## Scandium-doped crystals: change in volume per atom and substitution energy

Change in volume per atom and substitution energy of 14 scandium-doped crystals, from PET-MAD-S 1.6 calculations in UPET.

| crystal | crystal structure | defect | change in volume (%) | substitution energy (eV) |
|---|---|---|---|---|
| ZrTiSi2Ge2 | P2 | Sc-doped, cell of 24 atoms | 0.2 | 0.46 |
| TiBe12 | I4/mmm | Sc-doped, cell of 52 atoms | 1.3 | 0.43 |
| TiTaAl6 | Cmmm | Sc-doped, cell of 32 atoms | 1.4 | 0.39 |
| ZrAl3 | I4/mmm | Sc-doped, cell of 32 atoms | 0.0 | 0.35 |
| ZrB2 | P6/mmm | Sc-doped, cell of 54 atoms | -0.1 | 0.31 |
| Ti4Si3Ge | Fmmm | Sc-doped, cell of 32 atoms | 1.1 | 0.17 |
| Ti | Cmmm | Sc-doped, +3% biaxial strain in the (10-10) plane, cell of 36 atoms | 0.5 | 0.16 |
| ZrHf | WC type | Sc-doped, cell of 36 atoms | 0.2 | -0.08 |
| YNbSi4 | Amm2 | Sc-doped, cell of 30 atoms | 1.2 | -0.42 |
| BaZrAg2Sb4 | P4mm | Sc-doped, cell of 32 atoms | 0.2 | -0.48 |
| ZrNb3C4 | R-3m | Sc-doped, cell of 32 atoms | -0.1 | -0.60 |
| AuSn | NiAs type | Sc-doped, cell of 32 atoms | 1.1 | -0.64 |
| NbSiC2 | P6_3mc | Sc-doped, cell of 32 atoms | 1.0 | -0.76 |
| Rh | fcc | Sc-doped, cell of 27 atoms | 0.9 | -2.53 |

The highest substitution energy belongs to Sc-doped ZrTiSi2Ge2 at 0.46 eV, the lowest substitution energy to Sc-doped Rh at -2.53 eV. Between substitution energy and change in volume per atom there is no clear trend in these data. The energies given are for neutral defects, where atoms are exchanged with the pure elements.